## Point defects in crystals that contain gallium compared by maximum atomic spin moment and distance to the site's neighbours

Using r2SCAN in the unnamed code, we obtained the maximum atomic spin moment and distance to the site's neighbours of 11 point defects in crystals that contain gallium. The table shows them.

```
crystal	crystal structure	defect	max. spin moment of an atom (μB)	mean distance to neighbours (Å)
GaSb	zinc blende	12.5% Ta	1.22	2.722
GaCuSe2	I-42d	Nb-doped, cell of 40 atoms	1.32	2.532
MgScGaSnN4	Pm	Si-doped, cell of 32 atoms	0.22	2.506
NbGaO4	C2/m	Pb-doped, cell of 36 atoms	0.19	2.272
AlGaO3	Cc	P-doped, cell of 40 atoms	0.36	2.270
ScAlGa2In2N6	Cm	C-doped, cell of 36 atoms	0.36	2.147
AlGaB4N6	Cm	Pb-doped, cell of 72 atoms	0.22	2.095
GaN	zinc blende	Li-doped, cell of 32 atoms	0.29	2.061
GaBO3	R-3c	Cd-doped, cell of 40 atoms	0.20	2.024
AlGa4InN6	Cm	C-doped, cell of 36 atoms	0.29	2.001
GaAlN2	P3m1	C-doped, cell of 48 atoms	0.38	1.963
```

GaSb with 12.5% Ta has the largest distance to the site's neighbours, 2.722 Å. C-doped GaAlN2 has the smallest distance to the site's neighbours, 1.963 Å. Distance to the site's neighbours and maximum atomic spin moment vary without a clear pattern across the table.